Below are the formation energy and volume per atom of 7 crystals of space group Pm. All values were calculated with PBEsol, using VASP.

```
crystal      formation energy (eV/atom)  volume per atom (Å³)
V3Ga3N8                          -0.564                12.450
Rb2TaNbO6                        -2.631                13.254
NiRu3Si3Ge                       -0.536                13.274
Mg3Cd5O8                         -1.640                14.494
Ta2Nb2Si3Ge                      -0.353                15.875
CuAg5Bi2                          0.092                19.117
Zn2Hg2Te3S                       -0.251                28.831
```

In most cases, a crystal whose formation energy is higher also has a larger volume per atom. Compare V3Ga3N8 with Rb2TaNbO6: the formation energy is -0.564 eV/atom and -2.631 eV/atom, so V3Ga3N8 has the higher formation energy. The volume per atom of V3Ga3N8 (12.450 Å³) is nevertheless smaller than that of Rb2TaNbO6 (13.254 Å³). Highest value of formation energy: CuAg5Bi2, 0.092 eV/atom. Lowest value: Rb2TaNbO6, -2.631 eV/atom.